# Elastic constant C12, elastic constant C33, elastic constant C13 and band gap of crystals of space group P4_2/nmc

Listed here are 8 crystals of space group P4_2/nmc together with their elastic constant C12, elastic constant C33, elastic constant C13 and band gap, each obtained from an r2SCAN+D3(BJ) calculation in the unnamed code.

```
crystal	C12 (GPa)	C33 (GPa)	C13 (GPa)	band gap (eV)
SiS2	-9	29.8	9.89	1.92
GeS2	-3	27.8	12.38	1.55
ZnI2	1	17.1	8.67	2.91
MgI2	2	14.2	7.95	3.99
CdI2	3	14.3	9.33	2.63
SnS2	4	24.1	16.21	1.40
HgI2	4	14.8	10.57	1.51
CuI2	15	20.7	15.85	0.00
```

At 3.99 eV, the band gap of MgI2 is the largest listed, whereas that of CuI2, at 0.00 eV, is the smallest. Crystals with a higher elastic constant C13 tend to have a smaller band gap, though the trend is not strict. Among the crystals that break the pattern are GeS2 and HgI2, where a higher elastic constant C13 for GeS2 (12.38 GPa against 10.57 GPa) goes with a larger band gap (1.55 eV against 1.51 eV). Going down the group, the band gap falls without interruption, as the series SiS2 1.92 eV, GeS2 1.55 eV, SnS2 1.40 eV shows.